The values in the table are not measured but calculated: electron affinity, effective hole mass, mean nearest-neighbour distance and minimum direct gap for 6 sheets that contain zirconium, obtained with rev-vdW-DF2 in VASP 6.6.1.

```
crystal	form	electron affinity (eV)	hole mass (mₑ)	mean nearest-neighbour distance (Å)	minimum direct gap (eV)
ZrHfSe4	2 layers	5.32	0.177	2.677	0.4
ZrS2	5 layers	5.58	3.161	2.566	1.6
Zr2Se3S	single layer	5.37	0.187	2.626	0.5
ZrHfSn2S8	2 layers	5.59	0.424	2.546	1.5
ZrNCl	2 layers	4.94	1.510	2.340	2.1
ZrHf2Se6	single layer	5.22	0.173	2.675	0.6
```

Here the minimum direct gap and the mean nearest-neighbour distance tend to move in opposite directions. Not every pair follows this. Although ZrS2 has a larger minimum direct gap than ZrHfSn2S8 (1.6 eV against 1.5 eV), its mean nearest-neighbour distance is larger (2.566 Å against 2.546 Å).

Of the crystals in the table, ZrNCl has the largest minimum direct gap, 2.1 eV, and ZrHfSe4 the smallest, 0.4 eV. Splitting the table helps: the 3 crystals that contain selenium average 0.5 eV in minimum direct gap, while the others average 1.7 eV.